# Mean nearest-neighbour distance, formation energy, density and maximum zone-centre phonon frequency without LO shift for a set of crystals that contain aluminium

For 11 crystals that contain aluminium, we calculated the mean nearest-neighbour distance, formation energy, density and maximum zone-centre phonon frequency without LO shift with PET-MAD-S 1.6, using UPET 0.3.1. The results are collected in the table.

```
crystal      structure  mean nearest-neighbour distance (Å)  formation energy (eV/atom)  density (g/cm³)  max. phonon at Γ, no LO shift (cm⁻¹)
YAl2GaN4          Cmmm                                 2.12                      -1.037             5.45                                770.50
Sc2Al3InN6        Amm2                                 2.04                      -1.316             5.06                                744.47
Al2TeC             R3m                                 2.15                      -0.072             4.18                                708.82
CaLiAlF6          P312                                 1.88                      -3.882             3.00                                577.00
AlGaAsP3          Imm2                                 2.39                      -0.146             3.35                                411.95
AlAuSeS     I2_12_12_1                                 2.35                      -0.646             6.22                                407.97
Al7Ir             Cmmm                                 2.74                      -0.252             5.32                                368.30
AlGaCu            Fmmm                                 2.53                      -0.076             6.04                                312.37
Al2CuSn           P4mm                                 2.72                       0.122             5.70                                288.00
Al2In             Cmcm                                 2.83                       0.133             4.68                                280.11
SrMg2Al         P4/mmm                                 3.14                       0.031             2.55                                233.85
```

Crystals with a higher formation energy tend to have a larger mean nearest-neighbour distance as well. One exception is Al2TeC, whose formation energy of -0.072 eV/atom is higher than the -0.252 eV/atom of Al7Ir, whilst its mean nearest-neighbour distance, 2.15 Å, is smaller than 2.74 Å. With 0.133 eV/atom, the formation energy of Al2In is the highest in this table. The formation energy of CaLiAlF6, -3.882 eV/atom, is the lowest.